This table gives the maximum zone-centre phonon frequency without LO shift, bulk modulus and volume per atom of 7 crystals that contain indium. Every value was computed with PBE using VASP 6.6.1.

```json
[
  {"crystal": "GaIn4Sb5", "structure": "Cm", "max. phonon at Γ, no LO shift (cm⁻¹)": 187.32, "bulk modulus (GPa)": 37.9, "volume per atom (Å³)": 35.160},
  {"crystal": "Al3InSb4", "structure": "P-43m", "max. phonon at Γ, no LO shift (cm⁻¹)": 310.74, "bulk modulus (GPa)": 46.3, "volume per atom (Å³)": 31.655},
  {"crystal": "GaIn2SbAs2", "structure": "I-4m2", "max. phonon at Γ, no LO shift (cm⁻¹)": 219.08, "bulk modulus (GPa)": 46.3, "volume per atom (Å³)": 29.748},
  {"crystal": "In3As2P", "structure": "P3m1", "max. phonon at Γ, no LO shift (cm⁻¹)": 292.43, "bulk modulus (GPa)": 51.6, "volume per atom (Å³)": 28.555},
  {"crystal": "Al3InP4", "structure": "P-43m", "max. phonon at Γ, no LO shift (cm⁻¹)": 412.54, "bulk modulus (GPa)": 76.7, "volume per atom (Å³)": 22.090},
  {"crystal": "InCuAgPd", "structure": "P3m1", "max. phonon at Γ, no LO shift (cm⁻¹)": 200.24, "bulk modulus (GPa)": 96.8, "volume per atom (Å³)": 17.199},
  {"crystal": "ScAl2InO6", "structure": "P-3m1", "max. phonon at Γ, no LO shift (cm⁻¹)": 752.37, "bulk modulus (GPa)": 187.9, "volume per atom (Å³)": 10.937}
]
```

- GaIn4Sb5 has the largest volume per atom in the table, at 35.160 Å³, and ScAl2InO6 the smallest, at 10.937 Å³.
- Across the table, bulk modulus mostly falls as volume per atom increases, so a larger volume per atom tends to mean a lower bulk modulus.
- Of the entries, 3 contain antimony. Their mean volume per atom is 32.188 Å³, against 19.695 Å³ for the remainder.